The table lists change in volume per atom and distance to the site's neighbours for 17 point defects in crystals that contain tin. We compute all values with PBEsol in VASP 6.6.1.

| crystal | crystal structure | defect | change in volume (%) | mean distance to neighbours (Å) |
|---|---|---|---|---|
| Si3Sn | R3m | 14.3% As | −2.167 | 2.4206 |
| SnS2 | I4_1/amd | Rh-doped, cell of 24 atoms | −2.080 | 2.3569 |
| Cu2ZnSnS4 | I-4 | Al-doped, cell of 32 atoms | −1.829 | 2.2805 |
| Au5Sn | R32 | Ga-doped, cell of 24 atoms | −1.355 | 2.8792 |
| TiFe2Sn | Heusler | 12.5% Al | −1.262 | 2.5127 |
| Ag3Sn | Pmmn | 8.33% Zn | −0.422 | 2.9376 |
| SnSiO4 | P-42_1m | Nb-doped, cell of 24 atoms | −0.417 | 2.0278 |
| Zr6AlSn | Pm-3 | Zn-doped, cell of 32 atoms | −0.281 | 3.0763 |
| Cu2AgSn | P-6m2 | Cd-doped, cell of 32 atoms | −0.069 | 2.6851 |
| PbSnS2 | R-3m | P-doped, cell of 28 atoms | 0.096 | 2.8300 |
| Ba2ZrSnO6 | P4/mmm | Nb-doped, cell of 40 atoms | 0.238 | 2.0041 |
| Cs4Au7Sn2 | R-3m | Ag-doped, cell of 26 atoms | 0.341 | 2.7719 |
| SnC | P6_3mc | 25% N | 0.985 | 2.1807 |
| NiAg2Sn | P4/nmm | 12.5% Cd | 1.508 | 2.8979 |
| CuAg2Sn | Pm | 25% Au | 2.288 | 2.9008 |
| HfSnO4 | Cmmm | 25% F, +3% biaxial strain in the (001) plane | 6.696 | 2.2369 |
| SiSn | Pmma | 25% Sb | 8.023 | 2.7801 |

The change in volume per atom spans from −2.167 % for Si3Sn with 14.3% As to 8.023 % for SiSn with 25% Sb. In this table the change in volume per atom and the distance to the site's neighbours show no clear relation. A close match in change in volume per atom (−0.422 % for Ag3Sn with 8.33% Zn, −0.417 % for Nb-doped SnSiO4) goes with a clear difference in distance to the site's neighbours (2.9376 Å against 2.0278 Å).